For this entry we calculated the density and volume per atom of 21 crystals of three elements, using Stillinger-Weber as implemented in LAMMPS 22 Jul 2025. We list the mean atomic mass for reference only, since it comes from the formula and not from the calculations.

| crystal | structure | density (g/cm³) | mean atomic mass (u) | volume per atom (Å³) |
|---|---|---|---|---|
| Hg7Te5Se2 | Cm | 8.15 | 157 | 32.028 |
| Zn2Hg3Te5 | Imm2 | 7.24 | 137 | 31.444 |
| ZnHg4Se5 | R3m | 7.79 | 126 | 26.924 |
| CdHg2Se3 | Cmc2_1 | 7.42 | 125 | 27.997 |
| ZnCd2Te3 | Imm2 | 5.82 | 112 | 31.995 |
| Cd6Te5S | P-4m2 | 5.75 | 112 | 32.334 |
| Cd3HgSe4 | Cm | 6.38 | 107 | 27.797 |
| Zn3CdTe4 | Pm | 5.72 | 102 | 29.692 |
| Cd8Te5S3 | P3m1 | 5.59 | 102 | 30.321 |
| Zn3Hg2Se5 | Imm2 | 6.65 | 99 | 24.787 |
| Cd2TeS | Cm | 5.48 | 96 | 29.117 |
| Zn6Te5Se | C2 | 5.61 | 92 | 27.361 |
| Cd3TeS2 | Cmc2_1 | 5.31 | 88 | 27.574 |
| Cd2HgS3 | P6_3mc | 5.79 | 87 | 24.938 |
| Cd2SeS | P3m1 | 5.32 | 84 | 26.230 |
| Cd5HgS6 | Cm | 5.31 | 80 | 24.884 |
| Zn3CdSe4 | Pmm2 | 5.42 | 78 | 23.929 |
| Zn3CdSe4 | Cm | 5.42 | 78 | 23.909 |
| Zn2HgS3 | I2_12_12_1 | 5.82 | 71 | 20.317 |
| CdZnS2 | P-4m2 | 4.53 | 60 | 22.157 |
| Zn5HgS6 | P3m1 | 4.83 | 60 | 20.624 |

If you sort by volume per atom, you will see the mean atomic mass climb along with it for most of the crystals, though not for every one. For Zn3CdTe4 and ZnHg4Se5 the rule breaks down. The volume per atom is 29.692 Å³ for Zn3CdTe4 and 26.924 Å³ for ZnHg4Se5, while the mean atomic mass is 102 u for Zn3CdTe4 and 126 u for ZnHg4Se5, so the mean atomic mass of Zn3CdTe4 is lower. The largest volume per atom belongs to Cd6Te5S, with 32.334 Å³, and the smallest volume per atom to Zn2HgS3, with 20.317 Å³.